### Calculated values: density, longitudinal speed of sound, Poisson's ratio and bulk modulus of crystals of space group Fmmm

This table gives calculated density, longitudinal speed of sound, Poisson's ratio and bulk modulus for 8 crystals of space group Fmmm. The calculations used SevenNet-0 and were run in SevenNet 0.13.0.

| crystal | density (g/cm³) | longitudinal speed of sound (km/s) | Poisson's ratio | bulk modulus (GPa) |
|---|---|---|---|---|
| Rb2Cu3S4 | 3.759 | 2.954 | 0.35 | 23 |
| Li2CuAuO2 | 6.765 | 3.920 | 0.32 | 67 |
| HfTi3Mn4 | 7.965 | 5.264 | 0.41 | 174 |
| Ti3Mn4Mo | 7.177 | 6.122 | 0.36 | 189 |
| W2MoSi6 | 8.525 | 5.919 | 0.37 | 215 |
| NbMo2 | 9.439 | 5.223 | 0.43 | 216 |
| Ti3NbMn4 | 6.940 | 6.540 | 0.37 | 217 |
| TaW6 | 18.465 | 4.136 | 0.44 | 273 |

A higher density tends to go with a higher Poisson's ratio, although the relation is not strict. Against this tendency, the Poisson's ratio of Li2CuAuO2 is lower than that of Rb2Cu3S4, 0.32 as opposed to 0.35, even though Li2CuAuO2 has the higher density of the two (6.765 g/cm³ as opposed to 3.759 g/cm³). Among these crystals, TaW6 shows the highest density (18.465 g/cm³), while Rb2Cu3S4 shows the lowest (3.759 g/cm³).